# A table of crystals of two elements: volume per atom, minimum direct gap, formation energy and density

For each of 8 crystals of two elements, the table gives the volume per atom, minimum direct gap, formation energy and density, computed with PBEsol+D3(BJ) using the GPAW code.

```
crystal	volume per atom (Å³)	minimum direct gap (eV)	formation energy (eV/atom)	density (g/cm³)
B6P (R-3m)	8.5	2.4	-0.2873	2.7
B6As (R-3m)	9.0	2.7	-0.1656	3.7
BP (zinc blende)	11.3	3.4	-0.4494	3.1
SiO2 (Fd-3m)	17.3	5.5	-2.7366	1.9
Mg3P2 (P-3m1)	18.5	2.0	-0.6648	2.4
Mg3As2 (P-3m1)	20.1	1.1	-0.6112	3.7
AlAs (zinc blende)	22.4	2.1	-0.3604	3.8
AlSb (zinc blende)	28.2	1.7	-0.0389	4.4
```

On the whole, crystals with a higher density also have a higher formation energy, though the rule is not strict. One pair that breaks the pattern is Mg3As2 and B6P. Although Mg3As2 has a higher density (3.7 g/cm³, compared with 2.7 g/cm³ for B6P), its formation energy is lower (-0.6112 eV/atom, compared with -0.2873 eV/atom). For formation energy, AlSb sits at the upper end of the table with -0.0389 eV/atom and SiO2 at the lower end with -2.7366 eV/atom.